# The mean nearest-neighbour distance, bulk modulus and density of states near the Fermi level of crystals of two elements

For 9 crystals of two elements, the mean nearest-neighbour distance, bulk modulus and density of states near the Fermi level were computed with PBE in VASP, and the results appear in the table.

\begin{tabular}{lrrr}
\hline
crystal & mean nearest-neighbour distance (Å) & bulk modulus (GPa) & DOS within 0.2 eV of the Fermi level (states/eV per atom) \\
\hline
ZrN (rock salt) & 2.298 & 251.2 & 0.337 \\
PdS (wurtzite) & 2.347 & 81.7 & 0.912 \\
AlFe (CsCl type) & 2.489 & 176.6 & 1.109 \\
Co3Mo (Cu3Au type) & 2.536 & 255.6 & 0.771 \\
TaAs (NiAs type) & 2.636 & 172.0 & 0.309 \\
Al5Ag (C2/m) & 2.823 & 82.0 & 0.343 \\
LuAl2 (cubic Laves) & 2.901 & 84.5 & 0.590 \\
MgTi (CsCl type) & 2.908 & 71.8 & 0.876 \\
La3Sn (Cu3Au type) & 3.567 & 43.4 & 1.350 \\
\hline
\end{tabular}

The bulk modulus ranged from 43.4 GPa for La3Sn to 255.6 GPa for Co3Mo. Broadly, the crystals with the larger mean nearest-neighbour distances were those with the lower bulk moduli. One exception was TaAs compared with PdS. Its mean nearest-neighbour distance was larger, at 2.636 Å versus 2.347 Å, but its bulk modulus, at 172.0 GPa, was higher than the 81.7 GPa of PdS.